### Computed defect formation energy, outward shift of the neighbours, maximum shift of a host atom and density of states near the Fermi level for zirconium vacancies

I calculated the defect formation energy, outward shift of the neighbours, maximum shift of a host atom and density of states near the Fermi level of 17 zirconium vacancies with PBEsol, using the unnamed plane-wave code, and collect the results in the table below.

```
crystal	crystal structure	defect	defect formation energy (eV)	mean outward shift of neighbours (Å)	max. shift of a host atom (Å)	DOS within 0.4 eV of the Fermi level (states/eV per atom)
ZrTiH2	Pmmm	Zr vacancy, cell of 31 atoms	2.46	-0.2	0.30	0.617
ZrTiSi4	Amm2	Zr vacancy, cell of 29 atoms	3.74	-0.1	0.24	0.270
ZrTaCu	I4mm	Zr vacancy, cell of 26 atoms	2.15	-0.1	0.21	0.900
Zr4CrN5	Immm	Zr vacancy (site 2 of 2), cell of 29 atoms	4.09	0.1	0.16	0.317
Zr5TaGe4	P4/m	Zr vacancy (4-fold site), cell of 29 atoms	3.07	0.0	0.14	0.572
Zr3NbN4	Cmmm	Zr vacancy (site 1 of 2), cell of 31 atoms	3.04	0.1	0.14	0.289
Zr3Hf2VN6	C2	Zr vacancy (site 1 of 3), cell of 35 atoms	3.12	0.1	0.14	0.318
Zr2HfTi3N6	Cm	Zr vacancy (site 2 of 2), cell of 35 atoms	3.03	0.0	0.11	0.335
ZrHfN	Pmn2_1	Zr vacancy, cell of 23 atoms	4.13	0.0	0.11	0.569
Zr2CN	P4/mmm	Zr vacancy (next to 4 C and 2 N), cell of 31 atoms	6.86	0.1	0.11	0.239
Zr2Sb	I4/mmm	Zr vacancy (5-fold site), cell of 29 atoms	2.14	-0.1	0.09	0.708
ZrHf2C3	P-3m1	Zr vacancy, cell of 23 atoms	9.61	0.1	0.09	0.298
Zr5HfN6	C2/m	Zr vacancy (site 2 of 3), cell of 23 atoms	3.33	0.1	0.09	0.258
ZrN	I4/mmm	Zr vacancy, +1.6% biaxial strain in the (001) plane, cell of 31 atoms	3.78	0.1	0.09	0.327
ZrTi2N3	P-3m1	Zr vacancy, cell of 23 atoms	3.19	0.0	0.09	0.352
ZrNi3	P6_3/mmc	Zr vacancy, cell of 23 atoms	3.27	-0.1	0.08	1.142
ZrTa2C3	P-3m1	Zr vacancy, cell of 23 atoms	6.41	0.0	0.07	0.261
```

The calculated density of states near the Fermi level is lowest for the Zr vacancy in Zr2CN, with 0.239 states/eV per atom, and highest for the Zr vacancy in ZrNi3, with 1.142 states/eV per atom. Crystals with a larger outward shift of the neighbours tend to have a lower density of states near the Fermi level, although the trend is not strict. An exception is the Zr vacancy in ZrN: its outward shift of the neighbours of 0.1 Å is larger than that of the Zr vacancy in ZrTa2C3 (0.0 Å), but its density of states near the Fermi level is higher, 0.327 states/eV per atom compared with 0.261 states/eV per atom. A further exception is found for the Zr vacancy in Zr5TaGe4 and the Zr vacancy in ZrTiSi4: the Zr vacancy in Zr5TaGe4 has the larger outward shift of the neighbours (0.0 Å against -0.1 Å), yet its density of states near the Fermi level of 0.572 states/eV per atom is higher than the 0.270 states/eV per atom of the Zr vacancy in ZrTiSi4. Splitting the table, the 9 crystals that contain nitrogen average 0.334 states/eV per atom in density of states near the Fermi level, while the others average 0.596 states/eV per atom.

I considered neutral defects only, with energies given relative to the pure elements as the reservoirs for added or removed atoms.